For 11 crystals that contain nitrogen, the table gives the volume per atom and density. These are calculated values, obtained with r2SCAN in the unnamed code.

```
crystal    structure  volume per atom (Å³)  density (g/cm³)
TaN         P6_3/mmc                10.766             15.0
HfTa2CN2        P3m1                11.143             14.4
ZrHfN           Cmmm                15.752             10.0
NbMoN2         P-6m2                10.461              8.6
TaV6N7           R-3                 9.038              7.7
NbVN2            P-6                 9.727              7.3
Ti2NbN3        P-3m1                 9.899              6.4
ZrTi3NbN5       I4mm                10.325              6.4
Ti5Nb2N7        C2/m                 9.862              6.3
AlGa2N3         P3m1                11.051              5.2
AlIn3P3N        Amm2                21.621              4.6
```

Knowing the density of a crystal in this table tells us little about its volume per atom. The density of a crystal is its mean atomic mass divided by its volume per atom. With the mass in u and the volume in Å³, multiplying by 1.6605 gives the density in g/cm³.